Calculated Fermi velocity, net spin moment per atom and degree of spin polarisation near the Fermi level of crystals with the Heusler structure

The following table holds 7 crystals with the Heusler structure. For each of them the Fermi velocity, net spin moment per atom and degree of spin polarisation near the Fermi level were calculated with PW91, and the program used was FLEUR MaX-R8.1. The crystal structures used here had been relaxed beforehand with PBE.

```
crystal	mean Fermi velocity (×10⁵ m/s)	net moment per atom (μB)	degree of spin polarisation (%)
ZnCo2Ge	2.87	0.10	41
TmYAg2	1.07	0.32	81
VCo2Ge	1.82	0.75	70
MnGaCo2	1.94	1.03	70
MnInNi2	4.66	1.06	34
Li2MnSn	4.99	1.08	44
MnCo2Ge	4.99	1.25	97
```

Averaged over the 4 crystals that contain manganese, the Fermi velocity is 4.15 ×10⁵ m/s, compared with 1.92 ×10⁵ m/s for the remaining crystals. In most of the table, the Fermi velocity grows with the net spin moment per atom, so that a larger net spin moment per atom tends to come with a higher Fermi velocity. VCo2Ge and ZnCo2Ge go against the tendency. Although the net spin moment per atom of VCo2Ge is larger (0.75 μB versus 0.10 μB), its Fermi velocity is lower than that of ZnCo2Ge (1.82 ×10⁵ m/s versus 2.87 ×10⁵ m/s).